**Table of transverse speed of sound, elastic constant C11 and bulk modulus for crystals of three elements**

The table lists the transverse speed of sound, elastic constant C11 and bulk modulus of 12 crystals of three elements, all calculated with EAM in LAMMPS.

```
crystal   structure  transverse speed of sound (km/s)  C11 (GPa)  bulk modulus (GPa)
TiAl2Ag         R3m                              2.20        128                  83
TiAlAg         P3m1                              1.98        135                  86
Al3CoNi         R3m                              3.48        257                 124
CoCuAg2        P4mm                              2.05        182                 124
Co2Cu2Ag        R3m                              2.08        197                 132
Co2CuAg        P3m1                              2.09        193                 137
Zr2FeCu3       R-3m                              2.78        259                 147
Fe2CoNi        R-3m                              2.37        260                 148
Co2NiCu      I4/mmm                              2.78        217                 168
AlFeCo2     Heusler                              3.09        220                 173
Fe8Co7Pd     P4/mmm                              2.71        223                 184
CoNi2Pt3     P4/mmm                              1.90        315                 221
```

There is a tendency for the elastic constant C11 to be higher in crystals whose bulk modulus is higher. The tendency does not hold for Co2NiCu and Al3CoNi. The bulk modulus of Co2NiCu is higher (168 GPa against 124 GPa), but its elastic constant C11 is lower (217 GPa against 257 GPa). Another exception: AlFeCo2 has a higher bulk modulus than Zr2FeCu3 (173 GPa against 147 GPa), yet its elastic constant C11 is lower, 220 GPa compared with 259 GPa.